All values in the table were calculated with r2SCAN in the unnamed plane-wave code and give the net spin moment per atom, degree of spin polarisation near the Fermi level and density of states near the Fermi level of 16 crystals of space group R-3m. Before the calculations, each structure was relaxed with PBE.

```
crystal,net moment per atom (μB),degree of spin polarisation (%),DOS within 0.2 eV of the Fermi level (states/eV per atom)
Fe4Co3,2.366,68,0.800
FeCo,2.296,67,0.782
MnPd,2.218,54,0.620
GdYP2,1.749,37,0.073
FePd,1.698,69,0.854
Co3Ir,1.605,67,0.893
Mn2GaTlCo4,1.376,45,0.896
FeNi3,1.258,71,0.943
Mn2HgIr4Ge,1.058,68,0.494
CoAg,0.937,51,0.537
Ni3Ru,0.633,33,1.411
FeCu4,0.566,38,0.464
Co3Ag3Sn2,0.551,51,0.620
Ni3Sn,0.378,56,0.940
TiNbAl2Co4,0.375,100,0.360
MnAl2B6,0.344,6,0.225
```

The density of states near the Fermi level and the degree of spin polarisation near the Fermi level show no clear relation in this table. Crystals that contain nickel (3 in the table) average 1.098 states/eV per atom in density of states near the Fermi level, the others 0.586 states/eV per atom. Of all entries, Ni3Ru has the highest density of states near the Fermi level and GdYP2 the lowest density of states near the Fermi level, with 1.411 states/eV per atom and 0.073 states/eV per atom.